This table covers 15 crystals that contain zinc. For each, it gives the minimum optical phonon frequency, maximum zone-centre phonon frequency without LO shift, band gap and volume per atom, calculated with PBEsol in VASP.

```
crystal       structure  min. optical phonon at Γ (cm⁻¹)  max. phonon at Γ, no LO shift (cm⁻¹)  band gap (eV)  volume per atom (Å³)
V2ZnO6             C2/m                             76.5                                912.94          2.132                 10.85
ZnBe3O4           I-42m                            244.2                                785.81          4.349                  7.96
TiZnO3              R3c                            123.0                                764.52          2.841                 10.22
ZnBe3Se2S2          R3m                             59.5                                611.71          1.601                 16.83
Mg2ZnO3            Immm                            159.4                                488.42          2.791                  9.47
Sr3ZnO4            Cmmm                            -86.5                                486.57          1.886                 15.36
Ba2ZnWS6          Fm-3m                            -98.0                                447.57          0.000                 21.96
Sc3ZnC            Pm-3m                            111.6                                407.28          0.000                 17.76
Mg5ZnS6            C2/m                             81.7                                380.05          1.809                 17.11
ZnAg2SnS4           I-4                             31.9                                331.74          0.394                 22.27
TiZn3        Cu3Au type                            141.5                                264.82          0.000                 14.34
ZnAl              Fd-3m                            101.1                                239.10          0.000                 15.92
Zn3TeSe2          I-4m2                             48.9                                218.37          0.987                 24.19
ZnIn2Se4            I-4                             65.8                                215.73          0.916                 26.51
ZnPb3Te2Se2         R3m                             21.0                                144.87          0.151                 28.22
```

The volume per atom is largest for ZnPb3Te2Se2, at 28.22 Å³, and smallest for ZnBe3O4, at 7.96 Å³. A trend links the two properties. When the volume per atom is larger, the maximum zone-centre phonon frequency without LO shift is usually lower. Compare Ba2ZnWS6 with TiZn3. The volume per atom of Ba2ZnWS6 is larger, at 21.96 Å³ against 14.34 Å³. But its maximum zone-centre phonon frequency without LO shift is higher, at 447.57 cm⁻¹ against 264.82 cm⁻¹. For the 5 crystals that contain oxygen, the volume per atom averages 10.77 Å³. The remaining crystals average 20.51 Å³.

In the phonon table, a negative frequency represents an imaginary one. An imaginary frequency implies that the structure is unstable in this form.